### Crystals that contain silver: calculated band gaps

The following table reports calculated band gaps for 10 crystals that contain silver, obtained with PBE+D3(BJ) in CP2K 2026.2. The geometries underlying these results were relaxed with r2SCAN in a preceding step. Unlike the other columns, the mean atomic mass does not result from the calculations and is obtained from the formula alone.

| crystal | structure | band gap (eV) | mean atomic mass (u) |
|---|---|---|---|
| Cu3Ag3Sn2 | P4mm | 0.00 | 94 |
| In8CuAg3 | C222 | 0.00 | 109 |
| RbAgSe | half-Heusler | 0.43 | 91 |
| GaAgSe2 | I-42d | 0.36 | 84 |
| K3Ag3Bi2 | P-6m2 | 0.00 | 107 |
| Ag2BiO3 | Pnn2 | 0.81 | 79 |
| CuAg5Sn2 | Pmm2 | 0.00 | 105 |
| AgGaS2 | I-42d | 1.08 | 60 |
| GaAgTe2 | I-42d | 0.31 | 108 |
| La5AgPb3 | P6_3/mcm | 0.00 | 158 |

Separating the 3 crystals that contain copper from the rest gives mean values of the band gap of 0.00 eV and 0.43 eV, respectively. A higher mean atomic mass is, for most of the crystals, accompanied by a smaller band gap. Comparing GaAgTe2 and Cu3Ag3Sn2 shows a deviation from this behaviour, since GaAgTe2 combines a higher mean atomic mass (108 u against 94 u) with a band gap that is larger (0.31 eV against 0.00 eV).

With PBE+D3(BJ), calculated band gaps usually fall below the measured ones.